## Electron affinity and band gap computed for films with (110) faces

Below are calculated values of the electron affinity and band gap for 17 films with (110) faces, obtained with LDA in GPAW 26.7.0. Before the calculations, the structures were relaxed with a different method, PBEsol.

```
crystal        crystal structure                     film  electron affinity (eV)  band gap (eV)
Hg2SeS(110)               Pmc2_1                   11.0 Å                    5.21            0.4
Zn2SeO(110)                    –    8 Å, O at the surface                    5.31            0.5
GeSe2(110)                  Pa-3                    9.6 Å                    4.26            0.5
SnO2(110)                 rutile                   16.8 Å                    7.05            0.5
Pb2SeS(110)                 P2/m                    7.4 Å                    4.36            0.7
CuInS2(110)                I-42d                    5.8 Å                    4.40            0.9
In2Tl3I5(110)                  –  15 Å, In at the surface                    4.24            0.9
GaCuSe2(110)               I-42d                    7.9 Å                    4.11            1.1
Zn2TeSe(110)                   –   8 Å, Te at the surface                    3.59            1.6
SiO2(110)                 C222_1                   13.1 Å                    4.65            1.8
SiC(110)             zinc blende          7.7 Å, H-capped                    3.30            2.0
K2HgO2(110)               I4/mmm                    8.3 Å                    2.30            2.2
TiO2(110)               I4_1/amd                   10.7 Å                    4.94            2.3
AgGaS2(110)                I-42d                    4.0 Å                    4.05            2.4
ZnBeO2(110)                I-42d                    7.5 Å                    3.97            2.7
MgWO4(110)              I4_1/amd                    9.5 Å                    3.88            3.7
Sc2Si2O7(110)               C2/m                   10.1 Å                    3.39            4.1
```

The largest electron affinity in the table belongs to SnO2(110), at 7.05 eV, while K2HgO2(110) has the smallest, at 2.30 eV. The electron affinity and the band gap broadly move in opposite directions: a larger electron affinity usually comes with a smaller band gap. TiO2(110) and In2Tl3I5(110) go against this tendency: with an electron affinity of 4.94 eV, TiO2(110) exceeds In2Tl3I5(110) (4.24 eV) in this respect, yet its band gap, 2.3 eV, is larger than that of In2Tl3I5(110), 0.9 eV.